Calculated here with SevenNet-0 in SevenNet: surface energy and mean nearest-neighbour distance of 9 films with (11-20) faces that contain sulfur, one row per crystal.

\begin{tabular}{lrrrr}
\hline
crystal & crystal structure & film & surface energy (J/m²) & mean nearest-neighbour distance (Å) \\
\hline
Pb2SeS(11-20) & R-3m & 8.6 Å & 0.22 & 2.7808 \\
Sn5Se3S2(11-20) & R-3m & 8.4 Å & 0.12 & 2.7354 \\
MgCdSeS(11-20) & P3m1 & 8.4 Å & 0.35 & 2.4941 \\
Zn5Te2Se2S(11-20) & R3m & 4.1 Å & 0.17 & 2.4139 \\
KGdS2(11-20) & R-3m & 4.0 Å & 0.53 & 2.7509 \\
ZnHgS2(11-20) & R3m & 4.0 Å & 0.16 & 2.3398 \\
ZnCoSO(11-20) & P3m1 & 6.9 Å & 0.32 & 2.0046 \\
In4CdSb4S(11-20) & R3m & 6.8 Å & 0.28 & 2.7358 \\
AlInS3(11-20) & R3c & 9.4 Å & 0.24 & 2.3364 \\
\hline
\end{tabular}

At the top of the range sits KGdS2(11-20), with a surface energy of 0.53 J/m². Sn5Se3S2(11-20) is at the bottom with 0.12 J/m². Knowing the surface energy of a crystal here says little about its mean nearest-neighbour distance.